### Formation energy, density and mean nearest-neighbour distance for crystals of space group C2/m

The table below lists the formation energy, density and mean nearest-neighbour distance of 14 crystals of space group C2/m, calculated with PBE in the unnamed plane-wave code. Unlike the other columns, the mean atomic mass follows from the formula alone and was not calculated.

```json
[
  {"crystal": "La4NiPdO8", "formation energy (eV/atom)": -2.47, "density (g/cm³)": 6.69, "mean atomic mass (u)": 60.6, "mean nearest-neighbour distance (Å)": 2.145},
  {"crystal": "Sc6AlN7", "formation energy (eV/atom)": -1.74, "density (g/cm³)": 4.22, "mean atomic mass (u)": 28.2, "mean nearest-neighbour distance (Å)": 2.191},
  {"crystal": "ZrHfCN", "formation energy (eV/atom)": -1.38, "density (g/cm³)": 9.91, "mean atomic mass (u)": 73.9, "mean nearest-neighbour distance (Å)": 2.299},
  {"crystal": "Na3LiH8Cl4O4", "formation energy (eV/atom)": -1.35, "density (g/cm³)": 1.74, "mean atomic mass (u)": 14.5, "mean nearest-neighbour distance (Å)": 1.491},
  {"crystal": "Ca4TaPS8", "formation energy (eV/atom)": -1.28, "density (g/cm³)": 3.25, "mean atomic mass (u)": 44.9, "mean nearest-neighbour distance (Å)": 2.532},
  {"crystal": "Al3CoNiPt", "formation energy (eV/atom)": -0.70, "density (g/cm³)": 8.43, "mean atomic mass (u)": 65.6, "mean nearest-neighbour distance (Å)": 2.504},
  {"crystal": "CaBe2AsP", "formation energy (eV/atom)": -0.68, "density (g/cm³)": 3.23, "mean atomic mass (u)": 32.8, "mean nearest-neighbour distance (Å)": 2.390},
  {"crystal": "HfTiSi4", "formation energy (eV/atom)": -0.55, "density (g/cm³)": 6.08, "mean atomic mass (u)": 56.4, "mean nearest-neighbour distance (Å)": 2.525},
  {"crystal": "AuPd3Sn4", "formation energy (eV/atom)": -0.42, "density (g/cm³)": 9.64, "mean atomic mass (u)": 123.9, "mean nearest-neighbour distance (Å)": 2.762},
  {"crystal": "WMoSi4", "formation energy (eV/atom)": -0.42, "density (g/cm³)": 7.96, "mean atomic mass (u)": 65.4, "mean nearest-neighbour distance (Å)": 2.606},
  {"crystal": "Al4Ni3", "formation energy (eV/atom)": -0.41, "density (g/cm³)": 4.65, "mean atomic mass (u)": 40.6, "mean nearest-neighbour distance (Å)": 2.416},
  {"crystal": "TiVCr4C4", "formation energy (eV/atom)": -0.32, "density (g/cm³)": 6.04, "mean atomic mass (u)": 35.5, "mean nearest-neighbour distance (Å)": 1.976},
  {"crystal": "ZrVCr4C4", "formation energy (eV/atom)": -0.21, "density (g/cm³)": 6.28, "mean atomic mass (u)": 39.8, "mean nearest-neighbour distance (Å)": 1.994},
  {"crystal": "Cd4Ni3", "formation energy (eV/atom)": 0.10, "density (g/cm³)": 8.34, "mean atomic mass (u)": 89.4, "mean nearest-neighbour distance (Å)": 2.547}
]
```

Of all entries, AuPd3Sn4 has the largest mean nearest-neighbour distance (2.762 Å) and Na3LiH8Cl4O4 the smallest (1.491 Å). On the whole, the mean atomic mass follows the mean nearest-neighbour distance, with a larger mean nearest-neighbour distance usually accompanied by a higher mean atomic mass. This does not hold for Ca4TaPS8 and ZrHfCN. The mean nearest-neighbour distance of Ca4TaPS8 is larger (2.532 Å against 2.299 Å), while its mean atomic mass is lower (44.9 u against 73.9 u). Ca4TaPS8 and Cd4Ni3 have nearly the same mean nearest-neighbour distance (2.532 Å and 2.547 Å) but clearly different values of mean atomic mass (44.9 u and 89.4 u).